Calculations with PBEsol in SIESTA 5.4.2 give the surface energy and net spin moment per atom of the 6 films that contain antimony listed below.

| crystal | crystal structure | film | surface energy (J/m²) | net moment per atom (μB) |
|---|---|---|---|---|
| RbMnSb(100) | P4/nmm | 6.9 Å | 0.438 | 1.004 |
| CrSb2(101) | I4/mcm | 10.6 Å | 0.843 | 0.692 |
| VGaSb(0001) | P3_112 | 4.6 Å | 0.912 | 0.000 |
| Cr2SbTe(11-20) | P-6m2 | 8.0 Å | 0.973 | 1.646 |
| CrSb(11-20) | NiAs type | 3.9 Å | 1.010 | 1.502 |
| CoSb2O6(100) | P4_2/mnm | 7.0 Å | 1.194 | 0.346 |

In this table, the surface energy and the net spin moment per atom show no clear relation.